## Crystals of space group Cmcm: minimum direct gap, mean nearest-neighbour distance and formation energy

I ran LDA calculations in CP2K for 8 crystals of space group Cmcm. The table gives their minimum direct gap, mean nearest-neighbour distance and formation energy.

```
crystal  minimum direct gap (eV)  mean nearest-neighbour distance (Å)  formation energy (eV/atom)
NaBF4                        8.4                               1.5412                       −3.13
Al2O3                        4.8                               1.8524                       −3.13
CaSO4                        6.6                               1.6219                       −2.51
BiPO4                        3.9                               1.6828                       −2.09
NaCl                         4.4                               2.7256                       −1.94
Sn3SO6                       2.5                               1.8355                       −1.45
Ge3SO6                       2.6                               1.7484                       −1.35
AlB2P3                       0.7                               1.8998                        0.13
```

NaBF4 comes out with the largest minimum direct gap, 8.4 eV. At the other end is AlB2P3, with 0.7 eV. Crystals with a larger minimum direct gap mostly have a lower formation energy. It is a tendency, not a strict rule. Against this, CaSO4 has a larger minimum direct gap than Al2O3 (6.6 eV against 4.8 eV). Its formation energy, −2.51 eV/atom, is higher than that of Al2O3, −3.13 eV/atom.